Calculated shear modulus and lattice parameter c of crystals of space group Pmm2

This table lists the shear modulus and lattice parameter c of 18 crystals of space group Pmm2. All values were calculated with r2SCAN in VASP 6.6.1.

```
crystal    shear modulus (GPa)  c (Å)
Hg4Te3S                   12.8  6.379
In4Sb3P                   24.7  6.378
Cd4Te3S                   14.9  6.341
In4BiSbP2                 24.3  6.305
Hg4TeSe3                  13.3  6.279
Cd4TeSe3                  15.0  6.223
Mg3AsP                    34.1  6.200
In4As3P                   30.4  6.046
In2AsP                    31.8  5.995
Al4Sb3P                   36.2  5.983
Ga4Sb3P                   38.8  5.937
MgCdSeS                   17.6  5.866
InCuSeS                   25.0  5.645
Ga4As3P                   50.8  5.604
TiNbN2                   180.6  5.074
TiWN2                    258.9  4.949
TiMoN2                   245.3  4.946
AlGaPN                    74.8  4.900
```

Across the table, a larger lattice parameter c tends to go with a lower shear modulus. Mg3AsP and MgCdSeS go against this tendency. Mg3AsP has the larger lattice parameter c of the two (6.200 Å against 5.866 Å), yet its shear modulus (34.1 GPa) is higher than that of MgCdSeS (17.6 GPa). A further exception is In4Sb3P. Its lattice parameter c is larger than that of Hg4TeSe3 (6.378 Å against 6.279 Å), but its shear modulus is higher (24.7 GPa against 13.3 GPa). TiWN2 (4.949 Å) and AlGaPN (4.900 Å) are close in lattice parameter c, but their shear moduli differ clearly, at 258.9 GPa and 74.8 GPa.